Table of elastic constant C33, elastic constant C13, mean nearest-neighbour distance and elastic constant C12 for crystals that contain scandium

This page collects elastic constant C33, elastic constant C13, mean nearest-neighbour distance and elastic constant C12 for 6 crystals that contain scandium. All values come from PBEsol calculations in Quantum ESPRESSO 7.5.

```
crystal    structure  C33 (GPa)  C13 (GPa)  mean nearest-neighbour distance (Å)  C12 (GPa)
ScAuO2          R-3m      387.2        119                               2.0455       76.6
ScGaAsP          R3m      121.7         49                               2.4355       47.0
ScAlGa2N4      P-4m2      242.7        144                               1.9555       60.2
ScNi       CsCl type      190.5         86                               2.7010       86.8
ScAl5N6        P-4m2      266.3        153                               1.9188       50.0
ScGaInN3        P3m1      397.8        101                               2.2034      140.0
```

Of all crystals in the table, ScNi has the largest mean nearest-neighbour distance (2.7010 Å) and ScAl5N6 the smallest (1.9188 Å). In most cases, a larger mean nearest-neighbour distance goes together with a lower elastic constant C13. Compare ScNi with ScGaAsP: ScNi has the larger mean nearest-neighbour distance, 2.7010 Å against 2.4355 Å, while its elastic constant C13 of 86 GPa is higher than the 49 GPa of ScGaAsP.